Calculated lattice parameter b, formation energy and lattice parameter a of crystals of space group Cmm2

We calculated the lattice parameter b, formation energy and lattice parameter a of 6 crystals of space group Cmm2. The calculations used PBE+D3(BJ) and were run in CP2K.

| crystal | b (Å) | formation energy (eV/atom) | a (Å) |
|---|---|---|---|
| SiGeSn2O8 | 6.46 | −1.77 | 6.4497 |
| Zn6Cd2Te2SeS5 | 8.12 | −0.68 | 8.0799 |
| Zn3CdTeSe2S | 8.25 | −0.61 | 8.2250 |
| Zn3CdTe2S2 | 8.38 | −0.57 | 8.2650 |
| Zn3CdTe2Se2 | 8.54 | −0.49 | 8.4778 |
| Al2In2Sb3As | 8.84 | −0.09 | 8.7961 |

Al2In2Sb3As has the highest formation energy in the table, −0.09 eV/atom. SiGeSn2O8 has the lowest, −1.77 eV/atom. Ranking the crystals by lattice parameter b gives the same list as ranking them by formation energy.